### Maximum shift of a host atom and outward shift of the neighbours of point defects in crystals that contain arsenic

This table contains calculated values of maximum shift of a host atom and outward shift of the neighbours for 17 point defects in crystals that contain arsenic. All calculations were done in SevenNet using SevenNet-l3i5+D3(BJ).

| crystal | crystal structure | defect | max. shift of a host atom (Å) | mean outward shift of neighbours (Å) |
|---|---|---|---|---|
| Ga2In4As3P3 | Cm | In-on-P antisite (site 2 of 3), cell of 24 atoms | 0.20 | 0.15 |
| Al2AsP | P-4m2 | As-on-P antisite, cell of 32 atoms | 0.08 | 0.08 |
| AlAs | wurtzite | As-on-Al antisite, cell of 36 atoms | 0.04 | 0.04 |
| RbAsF6 | R-3 | F vacancy, cell of 23 atoms | 0.19 | 0.01 |
| BAs | zinc blende | As vacancy, cell of 31 atoms | 0.03 | -0.03 |
| NaAs3H2O9 | P-1 | H vacancy (site 2 of 2), cell of 29 atoms | 0.09 | -0.04 |
| In5AsP4 | Cm | In vacancy (site 4 of 5), cell of 29 atoms | 0.23 | -0.22 |
| BiAsO4 | I4_1/a | O vacancy, cell of 23 atoms | 0.23 | -0.22 |
| Al3SbAsP | Cm | P-on-Sb antisite, cell of 36 atoms | 0.24 | -0.22 |
| GeAsSe | – | Se vacancy, sheet, cell of 23 atoms | 0.36 | -0.29 |
| Al2InSb2As | P3m1 | Al vacancy (next to 1 As and 3 Sb), cell of 23 atoms | 0.39 | -0.30 |
| In3As2P | P3m1 | In vacancy (next to 3 As and 1 P), cell of 23 atoms | 0.35 | -0.34 |
| AlInAsP | Pmm2 | In vacancy, cell of 31 atoms | 0.45 | -0.34 |
| Al4SbAs2P | Pm | P vacancy, cell of 31 atoms | 1.03 | -0.37 |
| InAs | zinc blende | In vacancy, cell of 31 atoms | 0.38 | -0.38 |
| In5Sb3As2 | R3m | As vacancy (site 2 of 2), cell of 29 atoms | 0.88 | -0.41 |
| Al5SbAs3P | R3m | As vacancy (site 1 of 3), cell of 29 atoms | 1.37 | -0.51 |

The outward shift of the neighbours and the maximum shift of a host atom tend to change in opposite directions: crystals with a larger outward shift of the neighbours mostly have a smaller maximum shift of a host atom. The trend is broken by the In-on-P antisite in Ga2In4As3P3 and the As vacancy in BAs. With 0.15 Å, the In-on-P antisite in Ga2In4As3P3 has a larger outward shift of the neighbours than the As vacancy in BAs with -0.03 Å, but the maximum shift of a host atom of the In-on-P antisite in Ga2In4As3P3 (0.20 Å) is larger than that of the As vacancy in BAs (0.03 Å). The same kind of exception occurs for the In vacancy in AlInAsP and the In vacancy in InAs. Although the In vacancy in AlInAsP has the larger outward shift of the neighbours of the two (-0.34 Å against -0.38 Å), its maximum shift of a host atom is larger: 0.45 Å against 0.38 Å.